## Crystals of the CsCl type and their density of states near the Fermi level and Fermi velocity

We use Quantum ESPRESSO with rSCAN to calculate the density of states near the Fermi level and Fermi velocity of 7 crystals of the CsCl type. The table shows the results. The crystal structures come from an earlier relaxation with PBEsol. The mean atomic mass does not come from the calculations. It follows directly from the chemical formula.

```
crystal,DOS within 0.2 eV of the Fermi level (states/eV per atom),mean atomic mass (u),mean Fermi velocity (×10⁵ m/s)
FePt,1.13,125.46,3.83
FePd,1.08,81.13,3.67
LaZn,0.92,102.14,4.49
CoSi,0.36,43.51,3.50
ZnAu,0.23,131.18,15.30
MnCo,0.78,56.94,3.68
ScZn,0.74,55.17,4.29
```

Sorting the crystals by density of states near the Fermi level does not bring the Fermi velocity into any clear order. At 1.13 states/eV per atom, the density of states near the Fermi level of FePt is the highest density of states near the Fermi level in the table. The lowest density of states near the Fermi level belongs to ZnAu, with 0.23 states/eV per atom.